# Change in volume per atom and maximum gap near the Fermi level of arsenic-doped crystals

Change in volume per atom and maximum gap near the Fermi level were calculated for 14 arsenic-doped crystals with PBEsol in the unnamed code and are collected below.

```
crystal     crystal structure                                                                defect  change in volume (%)  max. gap near the Fermi level (eV)
Li2O                     Pnma                                            As-doped, cell of 48 atoms                   9.1                                 3.6
Cd2SeS                  P-4m2                                            As-doped, cell of 32 atoms                   0.6                                 0.4
Cu2SiS3                Cmc2_1                                            As-doped, cell of 36 atoms                   0.9                                 0.9
GaP               zinc blende                                            As-doped, cell of 32 atoms                   1.4                                 0.5
GaAlSb2                 I-42d                                            As-doped, cell of 32 atoms                  -1.4                                 0.6
Bi2SeO2                I4/mmm                                            As-doped, cell of 45 atoms                  -0.7                                 0.6
BaAl2Se2S2               Cccm                                            As-doped, cell of 28 atoms                   0.5                                 2.2
Bi2O3                    P31c                                            As-doped, cell of 40 atoms                  -1.0                                 1.5
Ga2O3                    C2/m                                            As-doped, cell of 30 atoms                   2.3                                 1.6
InGaZnO4                  R3m                                            As-doped, cell of 28 atoms                   0.3                                 1.1
PtS                  P4_2/mmc  As-doped, −0.75% biaxial strain in the (001) plane, cell of 32 atoms                   0.9                                 0.5
BiVO4                  I4_1/a                                            As-doped, cell of 24 atoms                   0.1                                 2.0
CsAg3S2                  C2/m                                            As-doped, cell of 36 atoms                   0.5                                 0.3
AlAgO2               P6_3/mmc                                            As-doped, cell of 32 atoms                   3.5                                 0.3
```

Range of change in volume per atom: from -1.4 % for As-doped GaAlSb2 to 9.1 % for As-doped Li2O. The table gives no clear link between change in volume per atom and maximum gap near the Fermi level.